Crystals of three elements: elastic constant C44 and elastic constant C12

Below are the elastic constant C44 and elastic constant C12 of 16 crystals of three elements. The calculations used PET-OMAD-S as implemented in UPET.

| crystal | C44 (GPa) | C12 (GPa) |
|---|---|---|
| YZr3B8 (P6/mmm) | 208 | 53.2 |
| Sc6AlN7 (R-3m) | 148 | 94.6 |
| HfVN2 (P-6m2) | 113 | 171.2 |
| GaMo6P (Pm-3) | 105 | 133.7 |
| Hf3InN4 (Pm-3m) | 104 | 110.9 |
| Hf4CN (I-4m2) | 84 | 97.0 |
| Ta2Al5Ag (P4/mmm) | 78 | 131.3 |
| HfIrSb (half-Heusler) | 61 | 132.3 |
| Ga2InAs3 (P3m1) | 27 | 38.0 |
| AlGa3Bi4 (P-43m) | 24 | 32.5 |
| NbAuN2 (R-3m) | 22 | 110.0 |
| SrRh2P2 (I4/mmm) | 21 | 83.3 |
| Cd3Te2S (I-4m2) | 19 | 25.9 |
| Ti3InGe (Pm-3m) | 7 | 28.4 |
| BaTaS3 (P6_3/mmc) | 5 | 32.3 |
| Li3NbS4 (P-43m) | 3 | 1.6 |

Of all entries, HfVN2 has the highest elastic constant C12 (171.2 GPa) and Li3NbS4 the lowest elastic constant C12 (1.6 GPa). The elastic constant C44 and the elastic constant C12 tend to rise together: a higher elastic constant C44 usually comes with a higher elastic constant C12. YZr3B8 and HfIrSb run counter to this tendency. The elastic constant C44 of YZr3B8 (208 GPa) exceeds that of HfIrSb (61 GPa), whereas the elastic constant C12 of YZr3B8 (53.2 GPa) is lower than that of HfIrSb (132.3 GPa). The same happens with Sc6AlN7 and Ta2Al5Ag: Sc6AlN7 has the higher elastic constant C44, 148 GPa versus 78 GPa, while its elastic constant C12, 94.6 GPa, is lower than that of Ta2Al5Ag, 131.3 GPa. The mean elastic constant C12 is 19.9 GPa among the 3 crystals that contain sulfur and 93.6 GPa among the rest.